# Band gaps of crystals with the fluorite structure

The table below lists the band gaps of 7 crystals with the fluorite structure, calculated with HSE06@PBE in GPAW 26.7.0. The structures used here had been relaxed beforehand with PBE. Unlike the other columns, the mean atomic mass followed directly from the formula.

```
crystal	mean atomic mass (u)	band gap (eV)
BaI2	130	4.463
SrBr2	82	5.192
BaBr2	99	5.577
SrCl2	53	6.462
BaCl2	69	6.709
MgF2	21	8.310
BaF2	58	8.644
```

On the whole, the mean atomic mass tended to be lower where the band gap was larger. The trend did not hold for BaBr2 and SrBr2: BaBr2 had the larger band gap (5.577 eV, against 5.192 eV for SrBr2), but its mean atomic mass, 99 u, was higher than that of SrBr2, 82 u.

In the series BaF2 8.644 eV, BaCl2 6.709 eV, BaBr2 5.577 eV, BaI2 4.463 eV, where one element moved down its group, the band gap decreased at every step. BaF2 came out with the largest band gap, 8.644 eV, while BaI2 had the smallest band gap, 4.463 eV.